The table lists the minimum direct gaps of 11 crystals of three elements, calculated with rSCAN in VASP 6.6.1. All crystal structures had previously been relaxed using PBEsol. The mean atomic mass column is derived from the formula, not from the calculations.

<table>
<tr><th>crystal</th><th>structure</th><th>minimum direct gap (eV)</th><th>mean atomic mass (u)</th></tr>
<tr><td>NaLi5P2</td><td>P3m1</td><td>2.148</td><td>15</td></tr>
<tr><td>TiTe2O6</td><td>P2_1/c</td><td>3.325</td><td>44</td></tr>
<tr><td>LiAlO2</td><td>R-3m</td><td>7.435</td><td>16</td></tr>
<tr><td>ZrHf2O6</td><td>C222</td><td>5.082</td><td>60</td></tr>
<tr><td>AlGa3O6</td><td>Cm</td><td>3.407</td><td>33</td></tr>
<tr><td>GaInN2</td><td>P-4m2</td><td>0.686</td><td>53</td></tr>
<tr><td>AlInO3</td><td>R3c</td><td>3.082</td><td>38</td></tr>
<tr><td>TiGe3O6</td><td>P4/mmm</td><td>2.312</td><td>36</td></tr>
<tr><td>RbKCl2</td><td>R-3m</td><td>5.710</td><td>49</td></tr>
<tr><td>LiBiO3</td><td>R-3c</td><td>1.032</td><td>53</td></tr>
<tr><td>HfSnO4</td><td>I4_1/a</td><td>3.754</td><td>60</td></tr>
</table>

The table shows no clear relation between the mean atomic mass and the minimum direct gap. Of all entries, LiAlO2 has the largest minimum direct gap (7.435 eV) and GaInN2 the smallest minimum direct gap (0.686 eV).